## Results for crystals of space group R3 that contain oxygen: volume per atom and formation energy

This memo covers 16 crystals of space group R3 that contain oxygen. For each one the table gives volume per atom and formation energy, as calculated with SevenNet-0 in SevenNet. Keep in mind that these calculations cannot show whether all of these crystals can be made. Some of them exist only on paper.

\begin{tabular}{lrr}
\hline
crystal & volume per atom (Å³) & formation energy (eV/atom) \\
\hline
La2ScBiO6 & 15.846 & -2.915 \\
LaY2AlO6 & 13.912 & -3.279 \\
Zn2CdO3 & 13.834 & -1.298 \\
LiHf2BiO6 & 13.179 & -2.746 \\
Zn5CdO6 & 13.091 & -1.388 \\
MgZn2O3 & 12.349 & -1.872 \\
NaTa2Ag3Sb2O12 & 12.341 & -1.651 \\
AlRuBi2O6 & 12.185 & -1.499 \\
Na2Li2Ta3NbO12 & 11.755 & -2.641 \\
Ti3InO6 & 11.500 & -2.564 \\
Sc3GaO6 & 11.469 & -3.124 \\
TiZn2SnO6 & 11.318 & -1.962 \\
Ga3InO6 & 10.794 & -1.765 \\
YAl4Ga2InO12 & 10.398 & -2.515 \\
Li7ZrO6 & 10.147 & -2.095 \\
Al3GaO6 & 9.063 & -2.745 \\
\hline
\end{tabular}

La2ScBiO6 comes out on top for volume per atom with 15.846 Å³, while Al3GaO6 sits at the bottom with 9.063 Å³. There is no obvious pattern connecting formation energy with volume per atom in the table. Crystals that contain gallium (4 of them) average 10.431 Å³ in volume per atom, compared with 12.621 Å³ for the remainder. Close formation energy values do not guarantee close volume per atom values. LiHf2BiO6 and Al3GaO6 sit at -2.746 eV/atom and -2.745 eV/atom for formation energy, but at 13.179 Å³ and 9.063 Å³ for volume per atom.